Aluminium-doped crystals: distance to the site's neighbours, substitution energy and change in volume per atom

Listed are 8 aluminium-doped crystals with their distance to the site's neighbours, substitution energy and change in volume per atom, as calculated with PBEsol in the unnamed plane-wave code.

```
crystal    crystal structure                      defect  mean distance to neighbours (Å)  substitution energy (eV)  change in volume (%)
Cd2SnSeS2               I4mm  Al-doped, cell of 30 atoms                             2.50                      −1.2                 −1.59
Ga2S3                   P6_1  Al-doped, cell of 30 atoms                             2.27                      −0.9                 −0.03
MnGa2Se4                 I-4  Al-doped, cell of 35 atoms                             2.42                      −0.7                 −0.55
Si5Sn3                    P1  Al-doped, cell of 32 atoms                             2.56                      −0.4                  0.24
CoNi3Si4                  Pm  Al-doped, cell of 32 atoms                             2.46                       0.3                  0.42
MgZnSiO4                Imma  Al-doped, cell of 56 atoms                             1.94                       0.6                  0.25
W2B                   I4/mcm  Al-doped, cell of 24 atoms                             2.46                       2.3                  2.93
TiSiO4                    C2  Al-doped, cell of 36 atoms                             1.74                       2.6                  1.76
```

The substitution energy and the change in volume per atom largely follow each other: a higher substitution energy usually comes with a larger change in volume per atom. The trend does not hold for Al-doped MnGa2Se4 and Al-doped Ga2S3. With −0.7 eV against −0.9 eV, the substitution energy of Al-doped MnGa2Se4 is higher, while its change in volume per atom, −0.55 % against −0.03 %, is smaller.